# Table of maximum shift of a host atom and outward shift of the neighbours for point defects in crystals that contain sulfur

This table holds 17 point defects in crystals that contain sulfur. For each one it gives the maximum shift of a host atom and outward shift of the neighbours, as calculated with Stillinger-Weber in LAMMPS 22 Jul 2025.

| crystal | crystal structure | defect | max. shift of a host atom (Å) | mean outward shift of neighbours (Å) |
|---|---|---|---|---|
| CdHgTeS | P3m1 | Te vacancy, cell of 35 atoms | 2.790 | -0.81 |
| Hg3Te2S | P3m1 | Hg vacancy (next to 4 Te), cell of 23 atoms | 0.666 | -0.55 |
| Zn3Se2S | P6_3mc | Zn vacancy (next to 4 Se), cell of 35 atoms | 0.381 | -0.36 |
| Hg2SeS | P3m1 | Hg vacancy (next to 1 S and 3 Se), cell of 35 atoms | 0.527 | -0.35 |
| Zn2SeS | P-4m2 | S-on-Se antisite, cell of 32 atoms | 0.073 | -0.07 |
| ZnCd3Se2S2 | P3m1 | S-on-Se antisite (next to 3 Cd and 1 Zn), cell of 32 atoms | 0.084 | -0.06 |
| WTeS | – | S-on-Te antisite, sheet, cell of 36 atoms | 0.090 | -0.04 |
| Zn5SeS4 | I-4 | S vacancy, cell of 29 atoms | 0.028 | -0.01 |
| ZnCd3SeS3 | P3m1 | S vacancy (site 3 of 3), cell of 31 atoms | 0.015 | 0.00 |
| Zn7HgSe2S6 | Cm | S vacancy (site 6 of 6), cell of 31 atoms | 0.100 | 0.03 |
| Cd5TeSeS3 | R3m | Se-on-S antisite (site 2 of 3), cell of 30 atoms | 0.061 | 0.06 |
| Cd6SeS5 | P3m1 | Se-on-S antisite (site 5 of 5), cell of 36 atoms | 0.064 | 0.06 |
| ZnCdSeS | R3m | Cd-on-Zn antisite, cell of 28 atoms | 0.111 | 0.11 |
| ZnCd2S3 | Cmc2_1 | Cd-on-Zn antisite, cell of 24 atoms | 0.144 | 0.11 |
| ZnCd3S4 | P3m1 | Cd-on-Zn antisite, cell of 32 atoms | 0.156 | 0.12 |
| ZnHgS2 | P3m1 | Hg-on-Zn antisite, cell of 36 atoms | 0.177 | 0.14 |
| Zn3CdS4 | P3m1 | Cd-on-S antisite (site 1 of 4), cell of 32 atoms | 0.184 | 0.17 |

The maximum shift of a host atom is largest for the Te vacancy in CdHgTeS (2.790 Å) and smallest for the S vacancy in ZnCd3SeS3 (0.015 Å). The outward shift of the neighbours does not follow the maximum shift of a host atom in any clear way here.